**Crystals of space group Pmn2_1: maximum zone-centre phonon frequency without LO shift and volume per atom**

Values: maximum zone-centre phonon frequency without LO shift and volume per atom of 19 crystals of space group Pmn2_1, obtained from MACE-MPA-0 calculations run in MACE 0.3.16. Unlike the other columns, the mean atomic mass is fixed by the formula.

```json
[
  {"crystal": "PdPtSn2", "max. phonon at Γ, no LO shift (cm⁻¹)": 170, "mean atomic mass (u)": 135, "volume per atom (Å³)": 20.1},
  {"crystal": "OsTeSe", "max. phonon at Γ, no LO shift (cm⁻¹)": 228, "mean atomic mass (u)": 132, "volume per atom (Å³)": 21.1},
  {"crystal": "HfIr2MoSi2", "max. phonon at Γ, no LO shift (cm⁻¹)": 367, "mean atomic mass (u)": 119, "volume per atom (Å³)": 14.9},
  {"crystal": "CoAuGe2", "max. phonon at Γ, no LO shift (cm⁻¹)": 228, "mean atomic mass (u)": 100, "volume per atom (Å³)": 16.0},
  {"crystal": "HfNiGe2", "max. phonon at Γ, no LO shift (cm⁻¹)": 245, "mean atomic mass (u)": 96, "volume per atom (Å³)": 16.2},
  {"crystal": "NiCuAgSn", "max. phonon at Γ, no LO shift (cm⁻¹)": 183, "mean atomic mass (u)": 87, "volume per atom (Å³)": 15.4},
  {"crystal": "In2AsN", "max. phonon at Γ, no LO shift (cm⁻¹)": 463, "mean atomic mass (u)": 80, "volume per atom (Å³)": 21.7},
  {"crystal": "AlCu2Sb", "max. phonon at Γ, no LO shift (cm⁻¹)": 264, "mean atomic mass (u)": 69, "volume per atom (Å³)": 17.1},
  {"crystal": "CoPtB2", "max. phonon at Γ, no LO shift (cm⁻¹)": 650, "mean atomic mass (u)": 69, "volume per atom (Å³)": 9.8},
  {"crystal": "PdRuSi2", "max. phonon at Γ, no LO shift (cm⁻¹)": 371, "mean atomic mass (u)": 66, "volume per atom (Å³)": 14.2},
  {"crystal": "VFeAs2", "max. phonon at Γ, no LO shift (cm⁻¹)": 241, "mean atomic mass (u)": 64, "volume per atom (Å³)": 14.5},
  {"crystal": "TiNiGe2", "max. phonon at Γ, no LO shift (cm⁻¹)": 246, "mean atomic mass (u)": 63, "volume per atom (Å³)": 14.8},
  {"crystal": "CoPdSi2", "max. phonon at Γ, no LO shift (cm⁻¹)": 378, "mean atomic mass (u)": 55, "volume per atom (Å³)": 13.2},
  {"crystal": "Mn2GeB", "max. phonon at Γ, no LO shift (cm⁻¹)": 539, "mean atomic mass (u)": 48, "volume per atom (Å³)": 11.2},
  {"crystal": "NbSO", "max. phonon at Γ, no LO shift (cm⁻¹)": 385, "mean atomic mass (u)": 47, "volume per atom (Å³)": 15.7},
  {"crystal": "Al2AsP", "max. phonon at Γ, no LO shift (cm⁻¹)": 405, "mean atomic mass (u)": 40, "volume per atom (Å³)": 21.9},
  {"crystal": "ScNbB2", "max. phonon at Γ, no LO shift (cm⁻¹)": 601, "mean atomic mass (u)": 40, "volume per atom (Å³)": 12.1},
  {"crystal": "TiRuO4", "max. phonon at Γ, no LO shift (cm⁻¹)": 696, "mean atomic mass (u)": 35, "volume per atom (Å³)": 10.9},
  {"crystal": "TiNbO4", "max. phonon at Γ, no LO shift (cm⁻¹)": 585, "mean atomic mass (u)": 34, "volume per atom (Å³)": 11.5}
]
```

At the extremes of maximum zone-centre phonon frequency without LO shift stand TiRuO4 with 696 cm⁻¹ and PdPtSn2 with 170 cm⁻¹. Where the maximum zone-centre phonon frequency without LO shift is higher, the mean atomic mass tends to be lower.

The trend fails for CoPtB2 against NbSO. With the higher maximum zone-centre phonon frequency without LO shift (650 cm⁻¹ against 385 cm⁻¹), CoPtB2 has the higher mean atomic mass (69 u against 47 u). A further exception concerns In2AsN and TiNiGe2. Although the maximum zone-centre phonon frequency without LO shift of In2AsN is higher (463 cm⁻¹ against 246 cm⁻¹), its mean atomic mass is higher (80 u against 63 u). For the 3 crystals that contain boron, the maximum zone-centre phonon frequency without LO shift averages 597 cm⁻¹. For the others it averages 341 cm⁻¹. HfIr2MoSi2 and PdRuSi2 almost match in maximum zone-centre phonon frequency without LO shift (367 cm⁻¹ against 371 cm⁻¹). Their mean atomic masses, 119 u and 66 u, do not.